**Crystals of the CdI2 type that contain niobium and their Drude plasma energy and Young's modulus**

We worked through 7 crystals of the CdI2 type that contain niobium in the unnamed code, computing the Drude plasma energy and Young's modulus of each with PBEsol, and the results went into the table below.

| crystal | Drude plasma energy (eV) | Young's modulus (GPa) |
|---|---|---|
| Nb2C | 3.19 | 158.29 |
| Nb2Si | 5.49 | 119.14 |
| Ta2Nb | 7.17 | 168.18 |
| TiNb2 | 5.14 | 109.20 |
| NbRe2 | 8.38 | 348.38 |
| NbTe2 | 3.85 | 69.16 |
| NbMo2 | 8.15 | 270.50 |

When we lined up Drude plasma energy against Young's modulus, the crystals with a higher Drude plasma energy mostly had a higher Young's modulus too, though not in every case. Take TiNb2 and Nb2C. TiNb2 had a higher Drude plasma energy (5.14 eV vs. 3.19 eV) but a lower Young's modulus (109.20 GPa vs. 158.29 GPa), which went against the trend. For Drude plasma energy, the range ran from 3.19 eV for Nb2C up to 8.38 eV for NbRe2.